We calculated the minimum direct gaps for 8 crystals of space group Imm2, using HSE06 in the unnamed plane-wave code, and collected the results in the table that follows. The starting point is a set of structures relaxed with PBE, a different method from the one behind these results. Unlike the other columns, the mean atomic mass follows from the formula alone.

| crystal | mean atomic mass (u) | minimum direct gap (eV) |
|---|---|---|
| InBiTeS2 | 103.10 | 1.979 |
| Hf3Pb3N8 | 90.65 | 0.635 |
| AlIn2As2P | 72.91 | 1.089 |
| ScInTeS2 | 70.30 | 2.454 |
| LuGaO3 | 58.54 | 4.635 |
| YScInN3 | 48.45 | 2.681 |
| LuYAl2O6 | 41.38 | 6.164 |
| YScAl2O6 | 28.38 | 5.571 |

If you run down the column, LuYAl2O6 has the largest minimum direct gap at 6.164 eV, and Hf3Pb3N8 has the smallest at 0.635 eV. On the whole, the higher the mean atomic mass, the smaller the minimum direct gap, as a rule rather than without fail. Compare InBiTeS2 with Hf3Pb3N8. The mean atomic mass is higher for InBiTeS2 (103.10 u against 90.65 u), but the minimum direct gap of InBiTeS2 is larger (1.979 eV against 0.635 eV). The 3 crystals that contain oxygen have a mean minimum direct gap of 5.457 eV, while the others average 1.768 eV.